Calculated minimum direct gaps of crystals that contain nitrogen

For 6 crystals that contain nitrogen, the minimum direct gaps were calculated with v2-sregTM in VASP 6.6.1. The results are given in the following table. The geometries were taken from an earlier relaxation with r2SCAN. It should be kept in mind that the mean atomic mass follows from the composition and was not calculated.

| crystal | structure | mean atomic mass (u) | minimum direct gap (eV) |
|---|---|---|---|
| Hf2N2O | I4/mmm | 80.2 | 2.4 |
| AlGaIn2N4 | P3m1 | 47.8 | 0.6 |
| Zr2N2O | I4/mmm | 45.3 | 2.1 |
| Y2AlGaN4 | P3m1 | 41.3 | 1.9 |
| Sc2AlGaN4 | P3m1 | 30.3 | 2.9 |
| Ti2N2O | I4/mmm | 27.9 | 1.2 |

The minimum direct gap ranges from 0.6 eV for AlGaIn2N4 to 2.9 eV for Sc2AlGaN4. From these data, no systematic connection between mean atomic mass and minimum direct gap can be identified.